**Worked example: effective hole mass, effective electron mass and band gap of crystals that contain phosphorus**

Consider the 16 crystals that contain phosphorus in the table below, whose effective hole mass, effective electron mass and band gap have been obtained from LDA calculations run in SIESTA. We start from structures that had already been relaxed with PBEsol. The mean atomic mass is fixed by the formula, so it is not among the calculated results.

\begin{tabular}{lrrrr}
\hline
crystal & hole mass (mₑ) & electron mass (mₑ) & mean atomic mass (u) & band gap (eV) \\
\hline
AlGaInP3 (P3m1) & 0.24 & 0.12 & 50.74 & 1.002 \\
Al3InSb2P2 (Fmm2) & 0.18 & 0.16 & 62.65 & 0.468 \\
AlBP2 (P-4m2) & 0.32 & 0.44 & 24.93 & 0.551 \\
Ga2InP3 (P3m1) & 0.18 & 0.08 & 57.86 & 0.881 \\
AlB3P2N2 (P3m1) & 0.40 & 0.42 & 18.67 & 0.893 \\
TaPb2PO6 (Amm2) & 0.79 & 0.42 & 72.23 & 0.514 \\
Li6AsPO8 (P23) & 1.88 & 0.63 & 17.22 & 4.331 \\
Ga2BP3 (P3m1) & 0.24 & 0.38 & 40.53 & 0.766 \\
Al2BP3 (I-4m2) & 0.33 & 0.33 & 26.28 & 0.733 \\
Al3GaInAs2P3 (Pm) & 0.29 & 0.14 & 50.83 & 0.960 \\
AlGa2In2P5 (R3m) & 0.21 & 0.10 & 55.09 & 0.873 \\
Sc2AlGa3PN5 (P3) & 0.58 & 0.86 & 35.59 & 2.234 \\
GaIn3P4 (R3m) & 0.13 & 0.07 & 67.26 & 0.486 \\
AlGa4P5 (R3m) & 0.22 & 0.33 & 46.07 & 1.450 \\
Al2GaIn2As2P3 (Pm) & 0.21 & 0.11 & 59.61 & 0.646 \\
Al3Ga4P7 (R3m) & 0.26 & 0.37 & 41.19 & 1.374 \\
\hline
\end{tabular}

The effective electron mass is largest for Sc2AlGa3PN5, at 0.86 mₑ, and smallest for GaIn3P4, at 0.07 mₑ. The effective electron mass and the effective hole mass tend to rise together: where the effective electron mass is larger, the effective hole mass is usually larger too. One exception is Ga2BP3 compared with Al2BP3. Its effective electron mass of 0.38 mₑ exceeds the 0.33 mₑ of Al2BP3, while its effective hole mass of 0.24 mₑ is smaller than the 0.33 mₑ of Al2BP3.